### Mean nearest-neighbour distance and formation energy for a set of crystals that contain hafnium

This entry covers 10 crystals that contain hafnium. Their mean nearest-neighbour distance and formation energy were calculated with MACE-MPA-0, using MACE 0.3.16. The mean atomic mass is not a calculated result. It follows from the formula.

```
crystal,structure,mean atomic mass (u),mean nearest-neighbour distance (Å),formation energy (eV/atom)
HfCdFe2Re2,Pm,129.2,2.653,0.03
HfCoNi2Si4,Pm,58.4,2.339,-0.47
Hf3W3C5,Cm,104.3,2.128,-0.56
ZrHf2GeSe8,R3m,96.1,2.714,-0.80
ZrHfTa2Nb2N6,Cm,75.1,2.204,-1.31
ZrHfTi2N4,P2/m,52.7,2.165,-1.74
HfCuPbO4,I4mm,73.3,2.082,-1.99
Zr2HfSnO8,Amm2,50.6,2.067,-3.07
Sr2HfTiO6,C2/m,49.8,2.110,-3.41
ZrHfO4,Pc,55.6,2.094,-3.61
```

Of all entries, HfCdFe2Re2 shows the highest formation energy (0.03 eV/atom). The lowest formation energy belongs to ZrHfO4 (-3.61 eV/atom). The mean atomic mass and the formation energy tend to rise together. Some crystals do not follow this. Compare ZrHf2GeSe8 with HfCoNi2Si4. The mean atomic mass of ZrHf2GeSe8 is higher, at 96.1 u versus 58.4 u. Its formation energy, at -0.80 eV/atom versus -0.47 eV/atom, is lower all the same. The mean formation energy is -3.02 eV/atom for the 4 crystals that contain oxygen. It is -0.81 eV/atom for the remaining ones.